Films that contain aluminium: calculated band gap and electron affinity

The band gap and electron affinity shown in the table for 14 films that contain aluminium are not measured but computed, using HSEsol as implemented in the unnamed plane-wave code. The structures used here were not relaxed with the same method but had been relaxed beforehand with PBEsol.

| crystal | crystal structure | film | band gap (eV) | electron affinity (eV) |
|---|---|---|---|---|
| GaAlP2(11-20) | R3m | 5.8 Å | 1.028 | 5.015 |
| InAlN2(11-20) | R-3m | 6.2 Å | 0.356 | 4.662 |
| Al4SbAsP2(11-20) | R3m | 10.0 Å | 0.890 | 4.513 |
| Al2GaInN4(100) | I-4 | 6.8 Å | 0.874 | 4.459 |
| NbAlO4(010) | Pnc2 | 9.2 Å | 4.302 | 4.152 |
| Al2TeC(11-20) | R3m | 5.4 Å | 0.767 | 4.034 |
| AlInCu2O4(10-10) | P-3m1 | 13.3 Å | 1.612 | 4.026 |
| AlInSbAs(11-20) | P3m1 | 10.8 Å | 1.521 | 3.867 |
| GaAlN2(11-20) | R3m | 4.7 Å | 2.562 | 3.584 |
| Al3InSb3As(11-20) | R3m | 4.3 Å | 1.363 | 3.263 |
| Sc3AlN4(010) | C2/m | 4.6 Å | 1.234 | 2.768 |
| ScZnAlO4(11-20) | R3m | 8.0 Å | 4.724 | 2.228 |
| YAlO3(11-20) | R-3c | 10.5 Å | 5.660 | 1.979 |
| Y3AlN4(11-20) | R-3m | 6.7 Å | 1.860 | 1.619 |

GaAlP2(11-20) stands out with an electron affinity of 5.015 eV, the largest in the table, while the electron affinity of Y3AlN4(11-20), at 1.619 eV, is the smallest. On the whole, the electron affinity and the band gap move in opposite directions: where the electron affinity is larger, the band gap is mostly smaller, with some exceptions. NbAlO4(010) and Sc3AlN4(010) run against this tendency. NbAlO4(010) has the larger electron affinity (4.152 eV against 2.768 eV), while its band gap of 4.302 eV is larger than the 1.234 eV of Sc3AlN4(010). Grouping the table in two, the 3 crystals that contain gallium reach a mean electron affinity of 4.353 eV, and the other crystals one of 3.374 eV.